# Computed change in volume per atom, distance to the site's neighbours and substitution energy of cadmium-doped crystals that contain nitrogen

We calculate the change in volume per atom, distance to the site's neighbours and substitution energy of 18 cadmium-doped crystals that contain nitrogen with PBEsol, using Quantum ESPRESSO 7.5, and collect the results below.

| crystal | crystal structure | defect | change in volume (%) | mean distance to neighbours (Å) | substitution energy (eV) |
|---|---|---|---|---|---|
| Al3Ga2In3N8 | P3m1 | Cd-doped, cell of 48 atoms | 1.1 | 2.2052 | 3.16 |
| AlN | wurtzite | Cd-doped, cell of 36 atoms | 2.5 | 2.1621 | 6.01 |
| InN | wurtzite | Cd-doped, cell of 36 atoms | 0.2 | 2.2309 | 2.23 |
| YAlIn2N4 | Pm | Cd-doped, cell of 32 atoms | -0.8 | 2.2737 | 5.05 |
| Sc2AlIn2N5 | R3m | Cd-doped, cell of 40 atoms | 2.0 | 2.2970 | 4.50 |
| CuCSN | P6_3mc | Cd-doped, cell of 32 atoms | 5.0 | 2.2200 | 1.76 |
| LiH2N | I-4 | Cd-doped, cell of 32 atoms | 18.3 | 2.2967 | 3.17 |
| AlGaInN3 | P3m1 | Cd-doped, cell of 36 atoms | -0.3 | 2.1767 | 1.80 |
| AlB2N3 | I-4m2 | Cd-doped, cell of 30 atoms | 2.9 | 2.0438 | 6.31 |
| ScAlN2 | P-3m1 | Cd-doped, cell of 48 atoms | 2.1 | 2.2425 | 5.70 |
| Sc2GaN3 | I4/mmm | Cd-doped, cell of 30 atoms | 2.1 | 2.3642 | 2.06 |
| GaIn2N3 | P3m1 | Cd-doped, cell of 36 atoms | 1.3 | 2.2675 | 2.63 |
| YGa3N4 | P-43m | Cd-doped, cell of 32 atoms | -0.9 | 2.1682 | 4.68 |
| Sc2AlInN4 | Pmm2 | Cd-doped, cell of 32 atoms | 2.5 | 2.3660 | 3.93 |
| ScAlGa2N4 | P-42m | Cd-doped, cell of 32 atoms | 2.5 | 2.2038 | 5.19 |
| LiZnN | half-Heusler | Cd-doped, cell of 48 atoms | 4.2 | 2.2845 | 4.20 |
| Li3N | P6/mmm | Cd-doped, cell of 32 atoms | 4.8 | 2.2749 | 2.22 |
| GaN | wurtzite | Cd-doped, cell of 36 atoms | 2.0 | 2.1699 | 3.83 |

The change in volume per atom ranges from -0.9 % for Cd-doped YGa3N4 up to 18.3 % for Cd-doped LiH2N. These results do not tie the distance to the site's neighbours to the change in volume per atom in any consistent way. The mean change in volume per atom is 9.1 % over the 3 crystals that contain lithium and 1.6 % over the others.

The defects carry no charge. Their energies assume that atoms are exchanged with the pure elements.